Crystals of space group Pm-3n: lattice parameter a, Young's modulus and elastic constant C11

The table below lists 10 crystals of space group Pm-3n. For each crystal it gives the lattice parameter a, Young's modulus and elastic constant C11. All values were calculated with PET-OMAD-S in UPET.

```
crystal   a (Å)  Young's modulus (GPa)  C11 (GPa)
Al3Pt    4.9406                    143      196.8
Zr3Hg    5.5155                    140      212.7
Nb3Al    5.1460                    121      218.4
Ta3Al    5.1482                    174      308.4
Ta3Sb    5.2394                    234      350.9
V3Ir     4.7275                    288      407.5
Ta3Pt    5.1299                    258      421.0
Mo3Ge    4.9055                    311      451.5
AlW3     4.9560                    329      483.0
W3Si     4.9020                    333      517.5
```

The elastic constant C11 and the Young's modulus tend to move together. Where the elastic constant C11 is higher, the Young's modulus is usually higher too. A few crystals may not follow this. Here is one exception. The elastic constant C11 of Nb3Al is 218.4 GPa, and that of Al3Pt is 196.8 GPa. So Nb3Al has the higher elastic constant C11. But the Young's modulus of Nb3Al is lower: 121 GPa, compared with 143 GPa for Al3Pt. Let us start with the Young's modulus. W3Si has the highest Young's modulus in the table, at 333 GPa. Nb3Al has the lowest, at 121 GPa.